For 7 point defects in crystals that contain nitrogen, the defect formation energy and outward shift of the neighbours were calculated with PET-OMat-S using UPET 0.3.1, and the results are gathered in the following table.

| crystal | crystal structure | defect | defect formation energy (eV) | mean outward shift of neighbours (Å) |
|---|---|---|---|---|
| Si3Ge3N8 | R-3m | Si-on-Ge antisite (4-fold site), cell of 28 atoms | −1.822 | −0.072 |
| Y2Sc2InN5 | C2/m | Sc-on-Y antisite, cell of 30 atoms | −0.255 | −0.069 |
| Al5GaN6 | R3 | Ga-on-Al antisite (site 3 of 3), cell of 48 atoms | 1.939 | 0.054 |
| TiMoN2 | C2/m | N vacancy (next to 2 Mo and 4 Ti), cell of 31 atoms | 2.772 | 0.051 |
| Ti5CN4 | C2/m | Ti vacancy (next to 6 N), cell of 29 atoms | 3.487 | 0.074 |
| Al5InN6 | P2/m | Al vacancy (site 3 of 3), cell of 23 atoms | 7.346 | 0.092 |
| ScInN2 | Pmc2_1 | Sc vacancy, cell of 31 atoms | 9.851 | 0.218 |

In most cases, a crystal whose defect formation energy is higher than that of another also has the larger outward shift of the neighbours of the two, though some pairs depart from this pattern. The N vacancy in TiMoN2 runs against this tendency: its defect formation energy of 2.772 eV is higher than that of the Ga-on-Al antisite in Al5GaN6 (1.939 eV), yet its outward shift of the neighbours, 0.051 Å, is smaller than the 0.054 Å found for the Ga-on-Al antisite in Al5GaN6. The largest outward shift of the neighbours in the table is found for the Sc vacancy in ScInN2, namely 0.218 Å, and the smallest for the Si-on-Ge antisite in Si3Ge3N8, namely −0.072 Å.